The following table gathers the substitution energy and change in volume per atom of 9 point defects in crystals that contain sodium. All values come from calculations with PBE, carried out in VASP 6.6.1.

| crystal | crystal structure | defect | substitution energy (eV) | change in volume (%) |
|---|---|---|---|---|
| Na2Pt | Cmcm | Co-doped, +1.5% biaxial strain in the (10-10) plane, cell of 24 atoms | 2.46 | 0.64 |
| NaMgAs | P4/nmm | Ge-doped, cell of 24 atoms | 1.83 | 0.44 |
| NaAu2 | cubic Laves | Hf-doped, cell of 24 atoms | 1.57 | −1.21 |
| NaTlO2 | R-3m | Cl-doped, cell of 28 atoms | 0.90 | 5.71 |
| NaBiTe2 | R-3m | Sn-doped, cell of 28 atoms | 0.42 | −0.66 |
| NaMo3Se3 | P6_3/m | Li-doped, cell of 28 atoms | 0.26 | 0.30 |
| NaCrSe2 | R-3m | V-doped, cell of 28 atoms | −0.08 | 0.18 |
| NaLiFe2As2 | P4mm | P-doped, cell of 24 atoms | −0.66 | −1.48 |
| NaFeO2 | C2/m | Ca-doped, cell of 32 atoms | −2.33 | 0.91 |

In this table, the change in volume per atom and the substitution energy show no clear relation to each other. The energies listed are those of neutral defects, where atoms are exchanged with the pure elements.